## Table of surface energy, band gap and electron affinity, films with (10-10) faces that contain tellurium

This table holds surface energy, band gap and electron affinity for 12 films with (10-10) faces that contain tellurium, all calculated in VASP 6.6.1 at the PBE level.

| crystal | crystal structure | film | surface energy (J/m²) | band gap (eV) | electron affinity (eV) |
|---|---|---|---|---|---|
| SnPb2Te2Se(10-10) | P-3m1 | 11.8 Å | 0.31 | 0.4 | 4.024 |
| Pb3Te2S(10-10) | P-3m1 | 11.7 Å | 0.32 | 0.4 | 4.137 |
| CdSn2Te3(10-10) | P-3m1 | 7.8 Å | 0.24 | 0.5 | 4.090 |
| Pb3Te2Se(10-10) | P-3m1 | 15.8 Å | 0.30 | 0.6 | 3.957 |
| HgTe(10-10) | P3_221 | 9.6 Å | 0.29 | 0.7 | 4.099 |
| CdPbTe2(10-10) | R-3m | 7.8 Å | 0.22 | 0.8 | 4.115 |
| CdTe(10-10) | wurtzite | 16.2 Å | 0.18 | 1.1 | 4.232 |
| ZnTe(10-10) | wurtzite | 11.3 Å | 0.21 | 1.6 | 3.649 |
| BeTe(10-10) | wurtzite | 13.8 Å | 0.37 | 2.0 | 3.183 |
| Mg3Te2Se(10-10) | P6_3mc | 7.8 Å | 0.29 | 2.2 | 3.453 |
| Mg6Te2SeS3(10-10) | P31m | 12.8 Å | 0.29 | 2.5 | 3.408 |
| MgTe(10-10) | wurtzite | 4.0 Å | 0.25 | 2.8 | 2.971 |

Crystals with a larger electron affinity mostly have a smaller band gap. An exception: CdTe(10-10) has a larger electron affinity than SnPb2Te2Se(10-10) (4.232 eV, 4.024 eV), while its band gap of 1.1 eV is larger than the 0.4 eV of SnPb2Te2Se(10-10). The 3 crystals that contain magnesium have a mean electron affinity of 3.277 eV. The others average 3.943 eV. Electron affinity ranges from 2.971 eV for MgTe(10-10) to 4.232 eV for CdTe(10-10).